The table lists 17 crystals that contain lutetium with their mean nearest-neighbour distance and density, calculated with PET-MAD-S 1.6+D3(BJ) in UPET. Unlike the other columns, the mean atomic mass comes directly from the formula, not from the calculations.

| crystal | structure | mean nearest-neighbour distance (Å) | mean atomic mass (u) | density (g/cm³) |
|---|---|---|---|---|
| LuSc5Ta2O14 | C2 | 2.02 | 44.80 | 6.4 |
| LuSc3N4 | P-43m | 2.11 | 45.73 | 5.2 |
| LuAl3O6 | R3 | 1.89 | 35.19 | 6.2 |
| LuNbO4 | P-4m2 | 2.06 | 55.31 | 8.4 |
| LuYV2O8 | I-4m2 | 1.80 | 41.15 | 5.3 |
| Lu2YN3 | Immm | 2.36 | 80.14 | 9.9 |
| LuY2Ni3Sb3 | P3m1 | 2.68 | 99.35 | 8.1 |
| KLuS2 | R-3m | 2.80 | 69.55 | 4.8 |
| NaLuS2 | R-3m | 2.72 | 65.52 | 5.2 |
| LuF3 | P-3c1 | 2.25 | 57.99 | 8.9 |
| LuBe2N2Cl | P-6m2 | 1.97 | 42.74 | 6.4 |
| LuYAl2O6 | R32 | 1.94 | 41.38 | 7.0 |
| LuYO3 | R3c | 2.19 | 62.37 | 7.5 |
| LuAgNF | R3m | 2.30 | 78.96 | 9.0 |
| LuTlO2 | R-3m | 2.40 | 102.84 | 10.7 |
| La4LuSc3O12 | P-1 | 2.15 | 52.87 | 6.5 |
| LiLuF4 | I4_1/a | 1.92 | 42.98 | 6.3 |

A higher mean atomic mass tends to go with a larger mean nearest-neighbour distance in this table. The tendency does not hold for Lu2YN3 and NaLuS2. Although Lu2YN3 has the higher mean atomic mass, 80.14 u compared with 65.52 u, its mean nearest-neighbour distance of 2.36 Å is smaller than the 2.72 Å of NaLuS2.